Worked example: bulk modulus, Young's modulus and formation energy of crystals that contain barium

We start from a table of 13 crystals that contain barium. For each one it gives the bulk modulus, Young's modulus and formation energy, as calculated with LDA in the unnamed code.

```json
[
  {"crystal": "BaGe (Cmcm)", "bulk modulus (GPa)": 36, "Young's modulus (GPa)": 46, "formation energy (eV/atom)": -0.6826},
  {"crystal": "Ba2Se3S (Pc)", "bulk modulus (GPa)": 40, "Young's modulus (GPa)": 35, "formation energy (eV/atom)": -1.4619},
  {"crystal": "BaSeS (Cc)", "bulk modulus (GPa)": 42, "Young's modulus (GPa)": 35, "formation energy (eV/atom)": -1.4988},
  {"crystal": "Ba4SeS7 (P1)", "bulk modulus (GPa)": 44, "Young's modulus (GPa)": 36, "formation energy (eV/atom)": -1.5832},
  {"crystal": "BaBiAsO6 (P312)", "bulk modulus (GPa)": 101, "Young's modulus (GPa)": 108, "formation energy (eV/atom)": -1.8422},
  {"crystal": "BaBiClO2 (Cmcm)", "bulk modulus (GPa)": 50, "Young's modulus (GPa)": 59, "formation energy (eV/atom)": -2.2859},
  {"crystal": "Ba4I5Cl3 (Pm)", "bulk modulus (GPa)": 31, "Young's modulus (GPa)": 33, "formation energy (eV/atom)": -2.4291},
  {"crystal": "BaLaFe2O6 (Fm-3m)", "bulk modulus (GPa)": 198, "Young's modulus (GPa)": 280, "formation energy (eV/atom)": -2.5430},
  {"crystal": "Ba2TiRuO6 (P4/mmm)", "bulk modulus (GPa)": 204, "Young's modulus (GPa)": 297, "formation energy (eV/atom)": -2.8588},
  {"crystal": "Ba3HfO5 (I4/mcm)", "bulk modulus (GPa)": 76, "Young's modulus (GPa)": 95, "formation energy (eV/atom)": -3.1857},
  {"crystal": "BaSrNb2O6 (Fm-3m)", "bulk modulus (GPa)": 203, "Young's modulus (GPa)": 250, "formation energy (eV/atom)": -3.2326},
  {"crystal": "Ba2SrCaTi4O12 (I4/mmm)", "bulk modulus (GPa)": 199, "Young's modulus (GPa)": 289, "formation energy (eV/atom)": -3.5092},
  {"crystal": "BaLaZr2O6 (Fm-3m)", "bulk modulus (GPa)": 182, "Young's modulus (GPa)": 158, "formation energy (eV/atom)": -3.5345}
]
```

If we order the crystals by bulk modulus, the Young's modulus mostly increases along the list as well. A case that runs against it is BaSeS, whose bulk modulus of 42 GPa exceeds the 36 GPa of BaGe, while its Young's modulus of 35 GPa is lower than the value for BaGe, 46 GPa. Whether all of these crystals can be made is not something such calculations reveal. Some have only been studied on paper.